Each row of the table corresponds to one of 7 crystals of two elements and gives its density, volume per atom and formation energy. The values were calculated with PBEsol using Quantum ESPRESSO.

| crystal | structure | density (g/cm³) | volume per atom (Å³) | formation energy (eV/atom) |
|---|---|---|---|---|
| WP | P6_3/mmc | 10.21 | 17.47 | 0.2694 |
| BaC2 | I4/mmm | 4.00 | 22.35 | 0.1585 |
| Ge3Sn | P-4m2 | 5.45 | 25.62 | 0.0413 |
| Re3P | I-42m | 17.77 | 13.77 | -0.0894 |
| TiZn2 | P6_3/mmc | 6.90 | 14.33 | -0.1978 |
| PtMo | Pmma | 16.28 | 14.84 | -0.3598 |
| TaP | P-62m | 10.05 | 17.50 | -0.3773 |

In general, the volume per atom runs against the density: where the density is higher, the volume per atom is usually smaller. An example that runs the other way is WP, whose density of 10.21 g/cm³ is higher than the 6.90 g/cm³ of TiZn2, while its volume per atom, 17.47 Å³, is larger than the 14.33 Å³ found for TiZn2. Even with more volume per atom, WP ends up denser than TiZn2, because its mean atomic mass of 107.4 u exceeds the 59.5 u of TiZn2 by enough to compensate. Since density is simply mean atomic mass over volume per atom, nothing else is needed to explain this.